Using ABINIT 10.8.3 at the PBEsol level, we calculated the formation energy and density of 13 crystals that contain indium. The table summarizes the results.

```
crystal           formation energy (eV/atom)  density (g/cm³)
Y2AlInN4 (P-4m2)                      -1.047            5.313
Al2InP2N (P3m1)                       -0.432            3.652
In4SbP2N (Pmm2)                       -0.012            5.605
InBN2 (Pmn2_1)                        -0.161            6.502
YAlInN3 (C2/m)                        -0.910            6.450
Y3InO (Pm-3m)                         -1.535            6.278
K2InBiI6 (Fm-3m)                      -0.992            4.120
VInO4 (Cmcm)                          -2.096            4.679
GaInAsP (P3m1)                        -0.235            5.019
Ga2In2AsP3 (Pm)                       -0.264            4.790
GaInO3 (C2/m)                         -1.684            6.242
YScAlInO6 (R3)                        -2.957            5.445
InSi (rock salt)                       0.379            5.543
```

The highest density belongs to InBN2 (6.502 g/cm³), the lowest to Al2InP2N (3.652 g/cm³). The data give no clear link between the density and the formation energy. YScAlInO6 (density 5.445 g/cm³, formation energy -2.957 eV/atom) and InSi (density 5.543 g/cm³, formation energy 0.379 eV/atom) match in density but not in formation energy. A mean density of 4.767 g/cm³ is found for the 4 crystals that contain phosphorus, against 5.619 g/cm³ for all others. Not all of these crystals are known to be synthesisable, and calculations alone cannot settle the question. Some exist only on paper.